**Point defects in crystals that contain iodine: substitution energy and distance to the site's neighbours**

This table covers 8 point defects in crystals that contain iodine. The substitution energy and distance to the site's neighbours shown for each were calculated with PBE+D3(BJ), with the unnamed code as the code.

| crystal | crystal structure | defect | substitution energy (eV) | mean distance to neighbours (Å) |
|---|---|---|---|---|
| PbI2 | P6_3mc | Cu-doped, cell of 24 atoms | 2.425 | 2.93 |
| SbI3Cl8 | P-1 | Se-doped, cell of 36 atoms | 1.423 | 2.48 |
| BiI | C2/m | Te-doped, cell of 24 atoms | 1.171 | 2.98 |
| SbI3 | R-3 | Si-doped, −0.5% biaxial strain in the (0001) plane, cell of 32 atoms | 1.045 | 2.80 |
| Au2IBr | Amm2 | Se-doped, cell of 32 atoms | 0.972 | 2.49 |
| Bi2TeI | R-3m | P-doped, cell of 32 atoms | 0.788 | 2.75 |
| CdPbI4 | R-3m | In-doped, cell of 24 atoms | 0.780 | 3.14 |
| MnPbI4 | R-3m | Br-doped, cell of 24 atoms | -0.240 | 2.77 |

We see no clear link between the distance to the site's neighbours and the substitution energy for these crystals. The energies below are for neutral defects, with the pure elements as the reference for atoms added or removed.